## Calculated minimum direct gap and ionisation energy of films with (11-20) faces

The following table holds calculated minimum direct gap and ionisation energy for 11 films with (11-20) faces. The calculations used PBEsol and were run in SIESTA. Relaxation of the crystal structures had been done with PBE before the present calculations.

| crystal | crystal structure | film | minimum direct gap (eV) | ionisation energy (eV) |
|---|---|---|---|---|
| CsMgCl3(11-20) | P6_3/mmc | 11.2 Å | 4.9 | 6.497 |
| MgZrO3(11-20) | R3c | 5.3 Å | 4.3 | 6.118 |
| BN(11-20) | wurtzite | 3.8 Å | 2.6 | 6.267 |
| BeTe(11-20) | wurtzite | 8.0 Å | 2.5 | 5.686 |
| HgAs2O6(11-20) | P-31m | 5.0 Å | 2.5 | 7.137 |
| ScZnInO4(11-20) | R3m | 3.4 Å | 2.4 | 5.912 |
| AlGaAsN(11-20) | P3m1 | 3.6 Å | 2.2 | 5.442 |
| In5SbAsP3(11-20) | R3m | 8.7 Å | 1.0 | 4.946 |
| Ge2SnTe2Se(11-20) | P3m1 | 8.5 Å | 0.9 | 4.821 |
| GeSn2Te2Se(11-20) | P3m1 | 8.7 Å | 0.8 | 4.748 |
| Ge3C(11-20) | P6_3mc | 3.7 Å | 0.3 | 4.125 |

A larger minimum direct gap is, for the most part, accompanied by a higher ionisation energy. Compare MgZrO3(11-20) and HgAs2O6(11-20): the first has the larger minimum direct gap, 4.3 eV against 2.5 eV, but its ionisation energy is lower, 6.118 eV against 7.137 eV. The mean ionisation energy is 4.565 eV for the 3 crystals that contain germanium and 6.001 eV for the others. Of the crystals in the table, HgAs2O6(11-20) has the highest ionisation energy, 7.137 eV, and Ge3C(11-20) the lowest ionisation energy, 4.125 eV.